Listed are 12 crystals that contain sulfur together with their effective hole mass and band gap. The numbers come from calculations with LDA, run in Elk 10.4.9. The crystal structures were relaxed beforehand with PBEsol, a different method from the one used for the values here. Keep in mind that the mean atomic mass is simply worked out from the formula and is not an output of the calculations.

```
crystal,structure,hole mass (mₑ),band gap (eV),mean atomic mass (u)
ZnBeS2,P-4m2,0.43,2.90,34.6
Mg3SeS2,P-6m2,0.51,1.83,36.0
CaS,rock salt,0.47,2.08,36.1
Mg2SeS,P4/mmm,0.40,2.01,39.9
LiSbS2,R-3m,0.86,0.85,48.2
BaSr3S4,Pm-3m,0.52,2.06,66.1
CdS,wurtzite,0.29,0.94,72.2
CdS,zinc blende,0.25,0.86,72.2
SrHfS3,cubic perovskite,0.57,0.45,72.5
ZnCd5Se4S2,P3m1,0.19,0.44,84.0
Cd3PbSeS3,P3m1,0.39,0.93,89.9
TaAu3S4,P-43m,0.48,0.31,112.5
```

The effective hole mass spans a range from 0.19 mₑ for ZnCd5Se4S2 up to 0.86 mₑ for LiSbS2, which mark the smallest and largest values in the set. Within this table, the effective hole mass and the mean atomic mass look unrelated. If you separate out the 4 crystals that contain cadmium, their mean effective hole mass comes to 0.28 mₑ. The remaining crystals have a mean of 0.53 mₑ.